For 9 crystals that contain phosphorus, the table gives the formation energy, volume per atom and density. The calculations used PET-OMat-S as implemented in UPET 0.3.1. Mean atomic masses are taken from the formulas, not from the calculations.

```
crystal,structure,formation energy (eV/atom),mean atomic mass (u),volume per atom (Å³),density (g/cm³)
Al3InAs2P2,I2_12_12_1,-0.461,50.94,23.417,3.61
Ca3Ag3AsP2,P-62m,-0.765,64.52,20.777,5.16
AlB4P5,Cm,-0.318,22.51,13.311,2.81
AlGa3As2P2,Cm,-0.411,55.99,22.227,4.18
NiSi2P3,Imm2,-0.277,34.63,17.426,3.30
Ga5InP6,Cm,-0.373,54.11,21.761,4.13
Al4PN3,P-43m,-0.970,22.62,12.852,2.92
Pr3BePSe4,P-43m,-1.373,86.51,28.060,5.12
Ti2PBr,P-6m2,-0.882,51.65,17.277,4.96
```

The largest volume per atom in the table is that of Pr3BePSe4, 28.060 Å³. The smallest is that of Al4PN3, 12.852 Å³. There is a tendency for the volume per atom to increase with the mean atomic mass.

Compare Ca3Ag3AsP2 and Al3InAs2P2. The mean atomic mass is 64.52 u for Ca3Ag3AsP2 and 50.94 u for Al3InAs2P2. The volume per atom of Ca3Ag3AsP2, 20.777 Å³, is nevertheless smaller than that of Al3InAs2P2, 23.417 Å³. The mean atomic mass of Al3InAs2P2 (50.94 u) is close to that of Ti2PBr (51.65 u). The volume per atom, however, is 23.417 Å³ for Al3InAs2P2 and 17.277 Å³ for Ti2PBr.